Comparing densities of states near the Fermi level across crystals of the WC type

The table gives calculated densities of states near the Fermi level for 6 crystals of the WC type. The calculations were done in Elk at the LDA level. For the crystal structures we relied on a previous relaxation done with PBE. Only the mean atomic mass is not a calculated result here. It follows from the formula alone.

| crystal | mean atomic mass (u) | DOS within 0.2 eV of the Fermi level (states/eV per atom) |
|---|---|---|
| WN | 98.9 | 0.52 |
| CuAu | 130.3 | 0.31 |
| TaP | 106.0 | 0.16 |
| MgZn | 44.8 | 0.33 |
| MoC | 54.0 | 0.21 |
| TaN | 97.5 | 0.04 |

The density of states near the Fermi level ranges from 0.04 states/eV per atom for TaN up to 0.52 states/eV per atom for WN. Comparing the density of states near the Fermi level with the mean atomic mass does not show a clear pattern for these crystals.